Overview of the calculated distance to the site's neighbours and change in volume per atom of point defects in crystals that contain selenium

Calculations with PBE in CP2K were carried out for 10 point defects in crystals that contain selenium. The resulting distance to the site's neighbours and change in volume per atom are summarized in the table.

```
crystal	crystal structure	defect	mean distance to neighbours (Å)	change in volume (%)
PbSe	rock salt	25% Ag	3.0297	-7.160
SnSe2	I4_1/amd	Al-doped, cell of 24 atoms	2.6192	-2.971
Sn2Pb5Se3S4	Imm2	25% P	2.9364	-1.401
Ir2Se3	Pbcn	12.5% Co	2.4616	-1.349
Hg5Te3Se2	Imm2	10% Al	2.5838	-0.792
OsSe2	Pa-3	Br-doped, cell of 24 atoms	2.6213	0.744
SnPb4Se5	R-3m	6.67% Bi	3.1793	1.057
ZnCdSe2	P3m1	Al-doped, cell of 32 atoms	2.5030	1.457
AlCuSeS	R3m	25% Pt	2.3687	1.988
SnPb2Se3	P-3m1	I-doped, cell of 24 atoms	3.3214	2.528
```

The largest distance to the site's neighbours in the table is found for I-doped SnPb2Se3 (3.3214 Å), and the smallest distance to the site's neighbours for AlCuSeS with 25% Pt (2.3687 Å). For the crystals considered here, change in volume per atom and distance to the site's neighbours vary largely independently of each other. Averaged over the 4 crystals that contain lead, the distance to the site's neighbours is 3.1167 Å. For the other crystals, the average is 2.5263 Å.